### Change in volume per atom and maximum atomic spin moment of point defects in crystals that contain oxygen

This file covers 7 point defects in crystals that contain oxygen. Their change in volume per atom and maximum atomic spin moment are results of calculations with PBEsol in the unnamed code, not measured values.

```
crystal  crystal structure                      defect  change in volume (%)  max. spin moment of an atom (μB)
HfO2              P4_2/nmc                    12.5% Co                -1.593                             3.036
WO3                 P6/mmm                    16.7% Pt                -0.371                             0.493
Al2NiO4             spinel  Zn-doped, cell of 28 atoms                 0.224                             1.542
K2CO3                 C2/c                     12.5% B                 0.620                             0.184
ZrO2              I4_1/amd   P-doped, cell of 30 atoms                 2.625                             0.367
VO2                 rutile                       25% F                 5.468                             1.220
HfTiO4                P2/c                      25% Bi                 5.755                             0.125
```

Values of the maximum atomic spin moment lie between 0.125 μB, for HfTiO4 with 25% Bi, and 3.036 μB, for HfO2 with 12.5% Co. In general, a larger maximum atomic spin moment is accompanied by a smaller change in volume per atom, with some exceptions. VO2 with 25% F and K2CO3 with 12.5% B run against the tendency: with a maximum atomic spin moment of 1.220 μB against 0.184 μB, VO2 with 25% F has the larger maximum atomic spin moment, whereas its change in volume per atom, 5.468 % against 0.620 %, is larger.